Crystals of three elements compared by density of states near the Fermi level, mean nearest-neighbour distance and formation energy

Each row gives one of 17 crystals of three elements. The columns hold the density of states near the Fermi level, mean nearest-neighbour distance and formation energy, as calculated with LDA in SIESTA.

| crystal | structure | DOS within 0.2 eV of the Fermi level (states/eV per atom) | mean nearest-neighbour distance (Å) | formation energy (eV/atom) |
|---|---|---|---|---|
| AlCuH4 | Cmmm | 0.02 | 1.7692 | −0.04 |
| LiIn2Rh | Heusler | 0.36 | 2.7646 | −0.47 |
| NiSiGe | P6_3/mmc | 0.75 | 2.4875 | 0.37 |
| CoIrSi2 | Pmn2_1 | 0.40 | 2.2981 | −0.67 |
| InCuPd2 | P3m1 | 0.46 | 2.6353 | 0.02 |
| MoSnTe4 | P-6m2 | 0.39 | 2.8996 | −0.05 |
| MgScAg2 | Heusler | 0.66 | 2.8420 | −0.34 |
| ZrMoCl4 | P2/m | 0.31 | 2.4858 | −1.55 |
| MgGeSb2 | R3m | 0.36 | 2.6636 | 0.06 |
| TaCr2W2 | I4/mmm | 0.47 | 2.6040 | 0.06 |
| Ga2SeO2 | I4/mmm | 0.19 | 2.1966 | −1.26 |
| SrPtAs | P6_3/mmc | 0.71 | 2.7242 | −1.04 |
| TaSiC2 | Pmm2 | 0.38 | 1.8044 | 0.44 |
| HfPtTe4 | P2/m | 0.42 | 2.7524 | −0.45 |
| ZnNiTe2 | R3m | 0.74 | 2.4650 | 0.12 |
| TaWO4 | Cmmm | 0.42 | 1.9735 | −2.76 |
| Mg2CdBi2 | P-3m1 | 0.30 | 2.9636 | −0.06 |

In this set, the mean nearest-neighbour distance does not follow the density of states near the Fermi level in any clear way.